Here you will find 8 crystals that contain lead with their minimum optical phonon frequency, volume per atom and maximum zone-centre phonon frequency without LO shift, each value calculated using PBE as implemented in the unnamed plane-wave code.

```
crystal,structure,min. optical phonon at Γ (cm⁻¹),volume per atom (Å³),"max. phonon at Γ, no LO shift (cm⁻¹)"
NbSnPb2O6,P4/mmm,-118.93,14.130,605.85
LiOsPb2O6,Fm-3m,-143.59,12.709,758.24
ZnPb,Pmma,34.05,25.294,140.56
CdPb2Cl6,I4/mmm,-48.25,28.278,234.30
Si2Ge3Pb,Cm,47.02,25.266,371.90
Zn3PbTe2SeS,Cm,33.37,28.242,277.99
SrTi2PbO6,I-42m,-169.88,12.335,775.33
Ge3PbO8,Cmmm,92.74,10.905,743.63
```

The maximum zone-centre phonon frequency without LO shift mostly runs against the volume per atom. Crystals whose volume per atom is larger generally show a lower maximum zone-centre phonon frequency without LO shift. Compare LiOsPb2O6 with Ge3PbO8. The volume per atom is 12.709 Å³ for LiOsPb2O6 and 10.905 Å³ for Ge3PbO8, so LiOsPb2O6 has the larger volume per atom. Even so, its maximum zone-centre phonon frequency without LO shift is higher: 758.24 cm⁻¹ against 743.63 cm⁻¹.

At 775.33 cm⁻¹, SrTi2PbO6 tops the table in maximum zone-centre phonon frequency without LO shift, while ZnPb sits at the bottom with 140.56 cm⁻¹. For the 4 entries that contain oxygen, the maximum zone-centre phonon frequency without LO shift averages 720.76 cm⁻¹. For all other entries the average is 256.19 cm⁻¹.

Negative values in this phonon table are how imaginary frequencies are listed. If one appears, the crystal is not stable in the structure given here.